## Mean nearest-neighbour distance and band gap: results for crystals that contain tellurium

This table covers 12 crystals that contain tellurium. Listed are mean nearest-neighbour distance and band gap, calculated at the PBE+D3(BJ) level with SIESTA. The mean atomic mass column is derived from the formula and was not calculated.

\begin{tabular}{lrrrr}
\hline
crystal & structure & mean nearest-neighbour distance (Å) & mean atomic mass (u) & band gap (eV) \\
\hline
ZnIn2Te2Se2 & Fmm2 & 2.6124 & 101 & 0.423 \\
Mg7PbTe2Se6 & Amm2 & 2.6279 & 69 & 1.976 \\
Mg2ZnHgTe3Se & Pm & 2.6435 & 97 & 0.561 \\
ZnTe & zinc blende & 2.6622 & 96 & 1.315 \\
ZnCdTe2 & R3m & 2.7085 & 108 & 0.837 \\
ZnCdTe2 & P3m1 & 2.7095 & 108 & 0.853 \\
Hg2TeSe & P-4m2 & 2.7295 & 152 & 0.000 \\
Hg4Te3Se & P-43m & 2.7524 & 158 & 0.000 \\
MgCdTe2 & P3m1 & 2.8029 & 98 & 1.476 \\
HgTe & zinc blende & 2.8049 & 164 & 0.000 \\
Sb2Te2Se & R-3m & 3.0073 & 116 & 0.000 \\
Sb2Te3 & R-3m & 3.0612 & 125 & 0.000 \\
\hline
\end{tabular}

The 3 crystals that contain magnesium have a mean band gap of 1.338 eV. The others average 0.381 eV. Crystals with a larger band gap mostly have a lower mean atomic mass. ZnCdTe2 (P3m1) and Mg2ZnHgTe3Se run against this tendency. ZnCdTe2 (P3m1) has the larger band gap, 0.853 eV against 0.561 eV, yet its mean atomic mass is higher: 108 u against 97 u.